## Formation energy, density and band gap of crystals that contain sodium, as calculated

The table below lists 13 crystals that contain sodium with their formation energy, density and band gap. All of these values come from PBEsol calculations run in VASP 6.6.1.

| crystal | structure | formation energy (eV/atom) | density (g/cm³) | band gap (eV) |
|---|---|---|---|---|
| Na2GaH4ClO4 | P4/nmm | −1.51 | 2.516 | 4.12 |
| NaZr2BiO6 | Pmm2 | −2.66 | 6.001 | 3.09 |
| NaLaTiSnO6 | P4mm | −2.67 | 5.681 | 1.92 |
| RbNaO2 | Pmmn | −1.04 | 3.372 | 1.75 |
| Na7LiO4 | C2/m | −1.21 | 2.113 | 1.31 |
| NaLi3Nb4N8 | R-3m | −1.02 | 5.125 | 0.95 |
| NaCuO4 | Amm2 | −0.08 | 3.764 | 0.00 |
| NaLiFe2P2 | P4mm | −0.61 | 3.824 | 0.00 |
| NaPtRhBi | F-43m | 0.04 | 12.461 | 0.00 |
| NaAgO | P4/mmm | −0.73 | 5.287 | 0.00 |
| Na3Ag3P2 | Pmmm | 0.07 | 3.841 | 0.00 |
| NaLaTa2O6 | Fm-3m | −2.85 | 8.090 | 0.00 |
| NaAg4As2 | R-3m | −0.05 | 7.354 | 0.00 |

The formation energy is highest for Na3Ag3P2 (0.07 eV/atom) and lowest for NaLaTa2O6 (−2.85 eV/atom). The band gap and the formation energy mostly pull in opposite directions here. Where the band gap is larger, the formation energy is usually lower. RbNaO2 and NaLaTa2O6 go against the trend. RbNaO2 has the larger band gap of the two (1.75 eV versus 0.00 eV), but its formation energy of −1.04 eV/atom is higher than the −2.85 eV/atom we get for NaLaTa2O6.

Whether all of these crystals can be made is not something these calculations show. Some exist only on paper.